Calculated values of volume per atom and density across crystals that contain oxygen

For 12 crystals that contain oxygen, we calculated the volume per atom and density with MACE-MPA-0, using MACE 0.3.16, and the results are collected in the table below. The column for mean atomic mass is derived from each formula and does not depend on the calculations.

| crystal | volume per atom (Å³) | density (g/cm³) | mean atomic mass (u) |
|---|---|---|---|
| TiO2 (Pbca) | 11.1 | 4.0 | 26.6 |
| Li3GaIn2O6 (C2/m) | 10.6 | 5.4 | 34.7 |
| K2TaNbO6 (R-3m) | 13.2 | 5.6 | 44.8 |
| SrSnO3 (Pnma) | 13.7 | 6.2 | 50.9 |
| ZrSnO4 (P-4m2) | 11.8 | 6.4 | 45.7 |
| CaBi2O6 (Pmn2_1) | 15.1 | 6.8 | 61.6 |
| La4BiSbO4 (P4/nmm) | 23.2 | 6.8 | 95.0 |
| CoRh2O4 (spinel) | 11.4 | 6.8 | 47.0 |
| TaGaO4 (I-4m2) | 12.5 | 6.9 | 52.4 |
| LuScTaNbO8 (P2) | 12.4 | 7.0 | 51.8 |
| Ba2TaSnO6 (Fm-3m) | 15.4 | 7.2 | 67.0 |
| La4ZrHf3O14 (R-3m) | 14.4 | 7.4 | 63.9 |

The density and the mean atomic mass largely move together, so a higher density mostly comes with a higher mean atomic mass. Compare LuScTaNbO8 with La4BiSbO4. The density is higher for LuScTaNbO8 (7.0 g/cm³ against 6.8 g/cm³), but the mean atomic mass of LuScTaNbO8 is lower (51.8 u against 95.0 u). With an almost equal density, 6.8 g/cm³ for La4BiSbO4 and 6.9 g/cm³ for TaGaO4, the two crystals still differ clearly in their mean atomic mass: 95.0 u against 52.4 u. Among these crystals, La4ZrHf3O14 has the highest density at 7.4 g/cm³, while TiO2 has the lowest at 4.0 g/cm³.